### Crystals that contain gallium, with calculated elastic constant C11 and elastic constant C12

This entry gives elastic constant C11 and elastic constant C12 for 15 crystals that contain gallium. The values come from PBE+D3(BJ) calculations in CP2K 2026.2. The column for mean atomic mass is not computed. It is taken from the chemical formula.

| crystal | mean atomic mass (u) | C11 (GPa) | C12 (GPa) |
|---|---|---|---|
| Ga2In2Bi3As (R3m) | 134 | 63 | 36.82 |
| Ga2In2Sb3As (R3m) | 101 | 79 | 36.91 |
| Ga2TeSe (P-3m1) | 87 | 82 | 20.71 |
| Al2GaSb3 (I-4m2) | 81 | 97 | 23.40 |
| SrGa3 (Cu3Au type) | 74 | 72 | 24.00 |
| Al2GaSb2As (P3m1) | 74 | 99 | 38.68 |
| Ga2SbP (P-4m2) | 73 | 123 | 20.47 |
| GaInS2 (R3m) | 62 | 92 | 26.13 |
| Ga4SbPN2 (I-42m) | 57 | 140 | 68.56 |
| GaP (zinc blende) | 50 | 131 | 58.73 |
| GaInO3 (P6_3/mmc) | 47 | 260 | 141.59 |
| Ca2LiGa (Heusler) | 39 | 52 | 20.80 |
| Al2GaP3 (P3m1) | 36 | 163 | 51.91 |
| GaAlN2 (P-4m2) | 31 | 373 | 49.77 |
| GaPO4 (I-4) | 27 | 53 | -4.61 |

There is a tendency here. Crystals with a higher elastic constant C12 usually have a higher elastic constant C11. An example that breaks the trend is Ga2In2Bi3As, whose elastic constant C12 of 36.82 GPa is higher than the 20.47 GPa of Ga2SbP, but whose elastic constant C11 of 63 GPa is lower than the 123 GPa of Ga2SbP.